Minimum direct gap and mean nearest-neighbour distance in a set of sheets that contain gallium

Below are the minimum direct gap and mean nearest-neighbour distance of 9 sheets that contain gallium. We calculated them with PBE+D3, using CP2K.

```
crystal,form,minimum direct gap (eV),mean nearest-neighbour distance (Å)
GaInTeSe,2 layers,0.23,2.654
GaTe,"turned 180°, Te over a hollow",0.91,2.570
GaSe,4 layers,0.95,2.475
GaInSe2,2 layers,0.99,2.587
GaInSeS,single layer,1.25,2.523
GaInTe2,single layer,1.48,2.665
GaP,single layer,2.01,2.265
Ga2SeS,single layer,2.16,2.421
GaN,single layer,2.51,1.859
```

Crystals with a larger mean nearest-neighbour distance tend to have a smaller minimum direct gap. The rule is not strict. GaInTe2 is an exception. Its mean nearest-neighbour distance is larger than that of GaTe (2.665 Å against 2.570 Å). Yet its minimum direct gap is larger: 1.48 eV against 0.91 eV.